## Point defects in crystals that contain nickel: defect formation energy, density of states near the Fermi level and maximum atomic spin moment

I run PBEsol calculations in VASP for 12 point defects in crystals that contain nickel, and the table shows the resulting defect formation energy, density of states near the Fermi level and maximum atomic spin moment.

```
crystal    crystal structure                                                                                              defect  defect formation energy (eV)  DOS within 0.4 eV of the Fermi level (states/eV per atom)  max. spin moment of an atom (μB)
Mn3AlNi4               Im-3m                                                                        Ni vacancy, cell of 31 atoms                           1.2                                                       0.73                              3.47
MnNi2Si              Heusler                                                                 Mn-on-Si antisite, cell of 32 atoms                           2.0                                                       0.73                              3.46
Fe2Ni3Pt3              P-4m2  Ni-on-Fe antisite (next to 4 Ni and 8 Pt), −2% biaxial strain in the (001) plane, cell of 32 atoms                           0.1                                                       1.01                              3.00
FeNi6Pt               P4/mmm                                                                        Fe vacancy, cell of 31 atoms                           2.0                                                       1.28                              2.79
FeNiB                   Ima2                                                                         B vacancy, cell of 23 atoms                           1.4                                                       0.84                              2.21
Fe2CoNiB2               Fmm2                                                                        Co vacancy, cell of 35 atoms                           1.7                                                       0.91                              1.80
CoNi                  P4/mmm                                                                 Co-on-Ni antisite, cell of 32 atoms                           0.0                                                       1.15                              1.68
CoNiCu                  P3m1                                                                        Co vacancy, cell of 26 atoms                           1.6                                                       1.06                              1.64
NiPd                 WC type                                                                        Ni vacancy, cell of 35 atoms                           1.1                                                       1.60                              0.82
Ni7Ag                  Fm-3m                                               Ni vacancy (next to 2 Ag and 10 Ni), cell of 31 atoms                           1.4                                                       1.54                              0.63
Th2Ni17             P6_3/mmc                                                         Th vacancy (20-fold site), cell of 37 atoms                           6.3                                                       1.48                              0.56
HfCoNiSi2              I-4m2                                                                        Ni vacancy, cell of 24 atoms                           1.2                                                       0.60                              0.00
```

The Co-on-Ni antisite in CoNi has the lowest defect formation energy, 0.0 eV, and the Th vacancy in Th2Ni17 the highest, 6.3 eV. Sorting by density of states near the Fermi level does not bring the defect formation energy into any clear order in this set.

Each defect is neutral, and its energy is for atoms exchanged with the pure elements.